Results for point defects in crystals that contain nitrogen: change in volume per atom and distance to the site's neighbours

Listed here are the change in volume per atom and distance to the site's neighbours of 15 point defects in crystals that contain nitrogen, as obtained from PET-MAD-S 1.6 calculations run in UPET.

| crystal | crystal structure | defect | change in volume (%) | mean distance to neighbours (Å) |
|---|---|---|---|---|
| Sc2AlIn3N6 | P3m1 | 16.7% Hg | 5.554 | 2.828 |
| MoN | P6_3/mmc | 25% Cl | 18.612 | 2.682 |
| Zr3N2 | R-3c | 8.33% Pb | 2.840 | 2.643 |
| ZrHfTiN3 | P3m1 | 16.7% P | 8.492 | 2.613 |
| Ga2AsN | P-4m2 | Se-doped, cell of 32 atoms | 4.744 | 2.573 |
| Hf4CN3 | Pm-3m | Ge-doped, cell of 32 atoms | 4.062 | 2.461 |
| Hf2TaNbN4 | P3m1 | Sb-doped, cell of 32 atoms | 2.352 | 2.364 |
| Zr2HfN3 | P-3m1 | 12.5% Na | −0.077 | 2.347 |
| ZrHfN2 | P-6m2 | 16.7% C | 1.348 | 2.267 |
| TaWN2 | Pmm2 | 8.33% O | 0.050 | 2.233 |
| Ta3W3N4 | P4mm | 25% O | 0.088 | 2.223 |
| ZrTi2N3 | I4/mmm | Sn-doped, cell of 30 atoms | 1.754 | 2.221 |
| ZrTiN2 | P-6m2 | W-doped, cell of 36 atoms | −1.150 | 2.174 |
| TiMoN2 | P-6m2 | 12.5% C, +0.8% biaxial strain in the (0001) plane | 0.407 | 2.167 |
| VN | WC type | 5.56% C | 0.365 | 2.065 |

Crystals with a larger distance to the site's neighbours mostly have a larger change in volume per atom as well. One exception is Zr2HfN3 with 12.5% Na. Its distance to the site's neighbours is larger than that of Sn-doped ZrTi2N3 (2.347 Å against 2.221 Å), and still its change in volume per atom, at −0.077 %, is smaller than that of Sn-doped ZrTi2N3, at 1.754 %. The largest distance to the site's neighbours in the table belongs to Sc2AlIn3N6 with 16.7% Hg, at 2.828 Å. The smallest belongs to VN with 5.56% C, at 2.065 Å.